## Calculated density and lattice parameter a of crystals of space group P4/nmm

My calculations with PBEsol in the unnamed code gave the density and lattice parameter a of the 10 crystals of space group P4/nmm shown in the table. I did not calculate the mean atomic mass, since it can be worked out from the chemical formula alone.

\begin{tabular}{lrrr}
\hline
crystal & mean atomic mass (u) & density (g/cm³) & a (Å) \\
\hline
TiVN & 37.61 & 5.80 & 3.0126 \\
MgCdO2 & 42.18 & 6.15 & 3.1869 \\
CdCoO2 & 50.84 & 7.53 & 3.1697 \\
FeMo & 75.90 & 9.56 & 3.0358 \\
HfInN2 & 80.33 & 11.05 & 3.1974 \\
CdHgO2 & 86.25 & 10.58 & 3.3416 \\
InMo & 105.38 & 9.42 & 3.2394 \\
AlAu & 111.98 & 11.26 & 3.5430 \\
ZnAu & 131.18 & 13.84 & 3.3902 \\
AuRh & 149.94 & 16.29 & 2.7675 \\
\hline
\end{tabular}

There is a rough trend in the table. The crystals with a higher density usually also have a higher mean atomic mass. An example that breaks the pattern is HfInN2 compared with InMo. Its density (11.05 g/cm³) is higher than that of InMo (9.42 g/cm³), and still its mean atomic mass (80.33 u) is lower than the 105.38 u of InMo. The lower density of InMo compared with HfInN2 comes from the larger room its atoms take up, 18.580 Å³ per atom against 12.067 Å³. This more than makes up for its heavier atoms, since density is mean atomic mass over volume per atom.